**Point defects in crystals that contain bismuth: maximum shift of a host atom and defect formation energy**

Each row is one of 15 point defects in crystals that contain bismuth, with its calculated maximum shift of a host atom and defect formation energy. The method was PET-OMat-S, and the program was UPET.

| crystal | crystal structure | defect | max. shift of a host atom (Å) | defect formation energy (eV) |
|---|---|---|---|---|
| BiSbTe2Se | – | Bi-on-Sb antisite, sheet, cell of 20 atoms | 0.07 | −0.26 |
| Li3Bi | P6_3/mmc | Li vacancy (9-fold site), cell of 23 atoms | 0.10 | 1.27 |
| YNiBi | I-4m2 | Ni-on-Bi antisite, +2% biaxial strain in the (001) plane, cell of 24 atoms | 0.10 | 2.88 |
| Lu2AgIrBi2 | R3m | Lu-on-Ir antisite, cell of 24 atoms | 0.38 | 3.68 |
| Bi3SbTe6 | – | Bi vacancy (site 3 of 3), sheet, cell of 19 atoms | 2.14 | 1.78 |
| Na2AgBi3S6 | C2/m | Bi vacancy (site 1 of 2), cell of 23 atoms | 0.70 | 2.75 |
| Al2In2BiP3 | Pm | Al-on-In antisite (next to 1 Bi and 3 P), cell of 32 atoms | 0.16 | −0.56 |
| KLiBi2O6 | R3 | Bi interstitial, cell of 31 atoms | 1.76 | −2.84 |
| LaNiBi | half-Heusler | Ni-on-Bi antisite, cell of 24 atoms | 0.13 | 2.85 |
| BiSb3Te3Se3 | – | Se-on-Sb antisite (next to 3 Se), sheet, cell of 20 atoms | 0.94 | 1.06 |
| Sr4Bi3 | I-43d | Bi vacancy, cell of 27 atoms | 0.30 | 0.57 |
| ScBiSb2Te6 | – | Te vacancy (site 3 of 6), sheet, cell of 19 atoms | 0.57 | 2.04 |
| BiSb3Te6 | – | Sb vacancy (site 3 of 3), sheet, cell of 19 atoms | 2.04 | 1.46 |
| BiSbTe3 | – | Te-on-Bi antisite, sheet, cell of 20 atoms | 0.10 | 1.06 |
| GeBi2Te4 | – | Bi vacancy (site 1 of 2), sheet, cell of 27 atoms | 0.67 | 0.88 |

The maximum shift of a host atom ranges from 0.07 Å for the Bi-on-Sb antisite in BiSbTe2Se to 2.14 Å for the Bi vacancy in Bi3SbTe6. The maximum shift of a host atom does not follow the defect formation energy in any clear way.

These defect energies assume no charge and exchange of atoms with the pure elements.